The table below lists the mean nearest-neighbour distance, minimum optical phonon frequency and maximum zone-centre phonon frequency without LO shift of 19 crystals that contain silver, all of which were calculated with PBEsol in the unnamed plane-wave code.

| crystal | structure | mean nearest-neighbour distance (Å) | min. optical phonon at Γ (cm⁻¹) | max. phonon at Γ, no LO shift (cm⁻¹) |
|---|---|---|---|---|
| Li3Ag5O4 | C2/m | 1.9037 | -189.2 | 850.90 |
| La6InAg | P-6m2 | 3.3015 | -45.3 | 135.03 |
| BaAg2As2 | I4/mmm | 2.8122 | -28.7 | 175.51 |
| Ag6Au7 | R-3m | 2.7502 | 11.7 | 222.65 |
| MgAg2SnTe3S | Cc | 2.5794 | 22.2 | 329.20 |
| K5AgTe3 | P-62m | 3.1185 | 22.3 | 146.46 |
| TlAgTe | Pnma | 2.9356 | 24.4 | 142.06 |
| Na3Ag2Cl5 | Immm | 2.7491 | 36.7 | 214.61 |
| Zn2GaAgTe4 | I-42m | 2.6432 | 41.9 | 205.14 |
| In2Ag | I4/mcm | 2.8993 | 51.7 | 172.53 |
| LiAg7 | Fm-3m | 2.8517 | 66.1 | 290.60 |
| LuV4AgO12 | P-1 | 1.7607 | 66.3 | 978.03 |
| TaAg5 | C2/m | 2.7875 | 71.5 | 180.77 |
| Al7Ag | Fm-3m | 2.8407 | 80.2 | 330.48 |
| AlAg8 | I4/mmm | 2.8119 | 83.2 | 202.25 |
| InAgO2 | R-3m | 2.0906 | 83.7 | 600.54 |
| AgMo | R-3m | 2.7369 | 95.9 | 203.30 |
| CoCuAg2 | C2/m | 2.6751 | 101.6 | 236.01 |
| Zr2Ag | I4/mmm | 2.9876 | 119.5 | 202.29 |

Among these crystals, La6InAg has the largest mean nearest-neighbour distance, at 3.3015 Å, while LuV4AgO12 has the smallest, at 1.7607 Å. As the mean nearest-neighbour distance becomes larger, the maximum zone-centre phonon frequency without LO shift generally becomes lower, though a few crystals may depart from this pattern. This tendency does not hold everywhere. Al7Ag has a larger mean nearest-neighbour distance than Zn2GaAgTe4 (2.8407 Å against 2.6432 Å), yet its maximum zone-centre phonon frequency without LO shift of 330.48 cm⁻¹ is higher than the 205.14 cm⁻¹ of Zn2GaAgTe4.

Negative entries in this table of phonon frequencies should be read as imaginary frequencies. Their presence shows that the structure cannot remain stable in this form.